# Calculated mean nearest-neighbour distance, density and density of states near the Fermi level of crystals of three elements

The data cover 9 crystals of three elements. Their mean nearest-neighbour distance, density and density of states near the Fermi level were computed in Quantum ESPRESSO at the PBE level. Unlike the other columns, the mean atomic mass is fixed by the formula.

```
crystal,mean nearest-neighbour distance (Å),density (g/cm³),DOS within 0.2 eV of the Fermi level (states/eV per atom),mean atomic mass (u)
AlCu2Ag (F-43m),2.635,7.720,0.3,65
LiMg2Ga (Heusler),2.886,2.810,0.3,31
LiCuAg (Imma),2.674,5.953,0.3,59
ZrAgS2 (R3m),2.643,5.567,0.4,66
LaRh2As2 (P4/nmm),2.652,8.668,0.7,99
W4SN (I-4m2),2.226,15.469,0.8,130
Fe5Rh4Ir (P4/m),2.604,10.746,1.0,88
V6AlSb (Pm-3),2.415,6.510,1.5,57
AlCoNi (half-Heusler),2.378,5.799,1.5,48
```

Split the table by whether the crystals contain silver. The 3 that do have a mean density of states near the Fermi level of 0.3 states/eV per atom. The others average 1.0 states/eV per atom. A larger mean nearest-neighbour distance tends to go with a lower density of states near the Fermi level. The rule does not hold for every pair. Against the trend, the density of states near the Fermi level of LaRh2As2 is higher than that of AlCu2Ag, at 0.7 states/eV per atom against 0.3 states/eV per atom. This holds although the mean nearest-neighbour distance of LaRh2As2 is larger, at 2.652 Å against 2.635 Å.